UPET was used to compute the density and volume per atom of 7 crystals of space group P6/mmm with PET-OMat-S. The table collects the results. The mean atomic mass is bookkeeping. It follows from the formula of each crystal.

```json
[
  {"crystal": "YCo3B2", "density (g/cm³)": 7.31, "mean atomic mass (u)": 47.9, "volume per atom (Å³)": 10.87},
  {"crystal": "ScH2Cl", "density (g/cm³)": 2.51, "mean atomic mass (u)": 20.6, "volume per atom (Å³)": 13.62},
  {"crystal": "AlNi", "density (g/cm³)": 5.06, "mean atomic mass (u)": 42.8, "volume per atom (Å³)": 14.05},
  {"crystal": "LuPt5", "density (g/cm³)": 17.53, "mean atomic mass (u)": 191.7, "volume per atom (Å³)": 18.16},
  {"crystal": "Li3P", "density (g/cm³)": 1.09, "mean atomic mass (u)": 12.9, "volume per atom (Å³)": 19.67},
  {"crystal": "NaHg2", "density (g/cm³)": 8.97, "mean atomic mass (u)": 141.4, "volume per atom (Å³)": 26.16},
  {"crystal": "YSb2", "density (g/cm³)": 6.77, "mean atomic mass (u)": 110.8, "volume per atom (Å³)": 27.17}
]
```

LuPt5 has the highest density in the table, at 17.53 g/cm³. Li3P has the lowest, at 1.09 g/cm³. Crystals with a higher mean atomic mass mostly have a higher density as well. The rule is not strict, though. YSb2 and YCo3B2 go against the trend. The mean atomic mass is 110.8 u for YSb2 and 47.9 u for YCo3B2. But the density is 6.77 g/cm³ for YSb2 and 7.31 g/cm³ for YCo3B2, so it is lower for YSb2. In YSb2, the atoms are heavier than in YCo3B2. On that basis alone, YSb2 would be the denser material. But its atoms spread out over 27.17 Å³ each, against 10.87 Å³ in YCo3B2. So YSb2 is less dense.